### Calculated mean nearest-neighbour distance and formation energy: crystals of space group R-3m

Calculations with LDA in VASP 6.6.1 gave mean nearest-neighbour distance and formation energy for 8 crystals of space group R-3m. The table collects the results. The column of mean atomic mass needs no calculation. The formula fixes it.

| crystal | mean nearest-neighbour distance (Å) | formation energy (eV/atom) | mean atomic mass (u) |
|---|---|---|---|
| NaTlSe2 | 2.8528 | -0.5188 | 96.33 |
| CuPt | 2.6143 | -0.0659 | 129.31 |
| NiPd | 2.5620 | 0.0859 | 82.56 |
| Ru6GeAs | 2.4755 | 0.2013 | 94.25 |
| TaCo12Mo3 | 2.4720 | -0.1803 | 73.50 |
| Ni2Cu5 | 2.4552 | -0.0055 | 62.16 |
| CoNi4Si10 | 2.2912 | -0.5096 | 38.30 |
| SrMgO2 | 2.2686 | -2.9290 | 35.98 |

Of the crystals in the table, NaTlSe2 has the largest mean nearest-neighbour distance, at 2.8528 Å. The smallest mean nearest-neighbour distance belongs to SrMgO2, at 2.2686 Å. In most pairs of crystals, the one with the larger mean nearest-neighbour distance also has the higher mean atomic mass. One exception is NaTlSe2. Its mean nearest-neighbour distance of 2.8528 Å exceeds the 2.6143 Å of CuPt. Its mean atomic mass, 96.33 u, is nevertheless lower than the 129.31 u of CuPt.